Crystals of space group P3_121 and their shear modulus and electronic permittivity

We calculated shear modulus and electronic permittivity for 6 crystals of space group P3_121 with PBEsol, using VASP, and put the results in the table below. The mean atomic mass is fixed by the formula alone and isn't an output of the calculations.

```
crystal  mean atomic mass (u)  shear modulus (GPa)  electronic relative permittivity
InPO4                      35                   10                              2.98
S                          32                    7                              5.61
TiO2                       27                   13                              3.66
B2S3                       24                   24                              6.66
SiO2                       20                   40                              2.48
BeF2                       16                   21                              1.83
```

The highest shear modulus in the table belongs to SiO2, at 40 GPa, and the lowest to S, at 7 GPa. Shear modulus and mean atomic mass mostly pull in opposite directions in this table. One exception is InPO4 against S: InPO4 has the higher shear modulus (10 GPa versus 7 GPa), but its mean atomic mass is higher, 35 u versus 32 u.